### Calculated densities of crystals of space group Pm

The table lists the densities of 19 crystals of space group Pm, calculated with r2SCAN+D3(BJ) in VASP. The mean atomic mass follows directly from each formula and is not a calculated quantity.

```
crystal       density (g/cm³)  mean atomic mass (u)
W4Te5Se3                  9.2                 134.2
W2Te3Se                   9.2                 138.2
W3MoTe5Se3                8.7                 126.9
TaNbW2Se6S2               7.9                  98.3
TiPt3Se7S                 7.9                 101.5
HfWSe2S2                  7.7                  97.4
WMoSe3S                   7.6                  91.5
BiSbTe2Se                 6.9                 133.0
Hf2Sn2Te5S3               6.3                 110.7
Zr2Te5S                   6.3                 106.6
Zr4Te5Se3                 5.9                 103.3
Zr2Te3Se                  5.9                 107.4
TaNbS4                    5.7                  67.0
Hf2Sn2Se3S5               5.7                  82.6
Sb5As3Se12                5.5                  89.1
Ga8Te3Se3S2               5.0                  77.6
VSnSe2S2                  4.9                  65.3
ScTaS6                    4.5                  52.3
Al6Ga2Te3Se5              4.1                  67.4
```

W4Te5Se3 and BiSbTe2Se are close in mean atomic mass, at 134.2 u and 133.0 u, yet well apart in density, at 9.2 g/cm³ and 6.9 g/cm³. Where the mean atomic mass is higher, the density is mostly higher too. An exception is Hf2Sn2Te5S3. With a higher mean atomic mass than TaNbW2Se6S2 (110.7 u and 98.3 u), it has the lower density (6.3 g/cm³ and 7.9 g/cm³). The lower density of Hf2Sn2Te5S3 follows from the room its atoms occupy, 29.288 Å³ per atom against 20.699 Å³ for TaNbW2Se6S2. This outweighs their greater mass, since density is mean atomic mass divided by volume per atom. Zr2Te3Se and HfWSe2S2 form a further exception. Although Zr2Te3Se has a higher mean atomic mass (107.4 u, compared with 97.4 u for HfWSe2S2), its density is lower: 5.9 g/cm³, compared with 7.7 g/cm³. Density is the mean atomic mass over the volume per atom. The atoms of Zr2Te3Se are heavier, but its volume per atom, 30.299 Å³, exceeds that of HfWSe2S2, 20.944 Å³, by enough to make Zr2Te3Se the less dense crystal.